Results for crystals of space group C2/c: mean nearest-neighbour distance, minimum optical phonon frequency and maximum zone-centre phonon frequency without LO shift

The table lists mean nearest-neighbour distance, minimum optical phonon frequency and maximum zone-centre phonon frequency without LO shift for 13 crystals of space group C2/c, calculated with PBEsol in VASP 6.6.1.

```
crystal    mean nearest-neighbour distance (Å)  min. optical phonon at Γ (cm⁻¹)  max. phonon at Γ, no LO shift (cm⁻¹)
BaS2                                     2.445                             68.0                                 453.3
In2O3                                    2.087                             80.0                                 657.8
Li2ZrO3                                  2.077                            106.3                                 722.9
NaSbO2                                   2.072                             68.4                                 580.5
LaNbO4                                   1.974                            112.3                                 784.6
Ga2O3                                    1.862                            107.9                                 757.0
MgTi2ZnO6                                1.854                             71.8                                 836.6
Al2O3                                    1.791                            189.7                                 871.3
CdSi2SnO6                                1.756                             61.3                                 993.0
CaC2                                     1.687                             88.2                                1877.9
LiMgBO3                                  1.606                            -99.1                                1288.1
MgC2                                     1.598                            109.2                                1885.1
CO2                                      1.373                           -138.5                                1365.4
```

The highest maximum zone-centre phonon frequency without LO shift belongs to MgC2 (1885.1 cm⁻¹), the lowest to BaS2 (453.3 cm⁻¹). Broadly, a crystal with a higher maximum zone-centre phonon frequency without LO shift has a smaller mean nearest-neighbour distance. This does not hold for In2O3 and NaSbO2. Although In2O3 has the higher maximum zone-centre phonon frequency without LO shift (657.8 cm⁻¹ against 580.5 cm⁻¹), its mean nearest-neighbour distance of 2.087 Å is larger than the 2.072 Å of NaSbO2. Crystals that contain carbon (3 in all) average 1709.5 cm⁻¹ in maximum zone-centre phonon frequency without LO shift, against 794.5 cm⁻¹ for the remaining ones. The series Al2O3 871.3 cm⁻¹, Ga2O3 757.0 cm⁻¹, In2O3 657.8 cm⁻¹ shows a maximum zone-centre phonon frequency without LO shift that falls at every step down the group. A negative entry in this table stands for an imaginary phonon frequency and shows that the structure is unstable as given.